For 8 crystals that contain tantalum, the density of states near the Fermi level, Fermi velocity and formation energy were calculated with PBE in CP2K 2026.2, and the table gathers the results.

```
crystal  structure  DOS within 0.2 eV of the Fermi level (states/eV per atom)  mean Fermi velocity (×10⁵ m/s)  formation energy (eV/atom)
TaNbCN      P4/mmm                                                      0.391                             8.7                       -0.84
TiTaCN      P4/mmm                                                      0.354                             7.8                       -1.13
TaNb3        Fm-3m                                                      1.432                             5.3                        0.01
TaNbC2         R3m                                                      0.429                             5.3                       -0.12
Ta3Nb         Cmmm                                                      1.427                             4.4                        0.00
HfTaSiC        R3m                                                      0.599                             4.3                       -0.60
YTaS2         R-3m                                                      0.836                             4.0                       -1.12
ZrTaSiN        R3m                                                      0.361                             3.8                       -0.82
```

Of all the crystals listed, TaNb3 has the highest formation energy (0.01 eV/atom) and TiTaCN the lowest formation energy (-1.13 eV/atom). Sorting the table by density of states near the Fermi level reveals a broad trend: crystals with a higher density of states near the Fermi level mostly have a higher formation energy too. One pair that goes against it is YTaS2 and TaNbC2. Although YTaS2 has the higher density of states near the Fermi level, 0.836 states/eV per atom compared with 0.429 states/eV per atom, its formation energy of -1.12 eV/atom is lower than the -0.12 eV/atom of TaNbC2.

Not all of these crystals are known to be makeable. Calculations like these cannot settle that, and some of the crystals exist only on paper.